# Calculated outward shift of the neighbours, defect formation energy and maximum shift of a host atom for aluminium vacancies

The table below gives the outward shift of the neighbours, defect formation energy and maximum shift of a host atom of 7 aluminium vacancies, calculated with MACE-MPA-0 in MACE.

| crystal | crystal structure | defect | mean outward shift of neighbours (Å) | defect formation energy (eV) | max. shift of a host atom (Å) |
|---|---|---|---|---|---|
| Mo2AlC | P6_3/mmc | Al vacancy, cell of 31 atoms | 0.0 | 2.410 | 0.043 |
| AlP | zinc blende | Al vacancy, cell of 53 atoms | −0.1 | 1.925 | 0.118 |
| LiAlO2 | R-3m | Al vacancy, cell of 27 atoms | 0.1 | 11.627 | 0.144 |
| AlAs | zinc blende | Al vacancy, cell of 53 atoms | −0.2 | 2.322 | 0.217 |
| Al4BAs5 | R3m | Al vacancy (site 4 of 4), cell of 29 atoms | −0.3 | 3.098 | 0.283 |
| Al4As3P | Amm2 | Al vacancy (next to 3 As and 1 P), cell of 63 atoms | −0.2 | 3.435 | 0.288 |
| Al3As2P | I-4m2 | Al vacancy (next to 4 As), cell of 29 atoms | −0.3 | 3.514 | 0.314 |

As a rule, the crystals with a larger outward shift of the neighbours have a smaller maximum shift of a host atom, though the rule is not strict. A counterexample is the Al vacancy in LiAlO2, which has a larger outward shift of the neighbours than the Al vacancy in Mo2AlC (0.1 Å against 0.0 Å) and still a maximum shift of a host atom that is larger (0.144 Å against 0.043 Å).

The largest maximum shift of a host atom in the table belongs to the Al vacancy in Al3As2P, at 0.314 Å, and the smallest to the Al vacancy in Mo2AlC, at 0.043 Å. It helps to group the crystals. Those that contain arsenic, 4 in all, have a mean maximum shift of a host atom of 0.275 Å, while the others come to 0.102 Å.

All defects here are neutral. Their energies refer to atoms exchanged with the pure elements.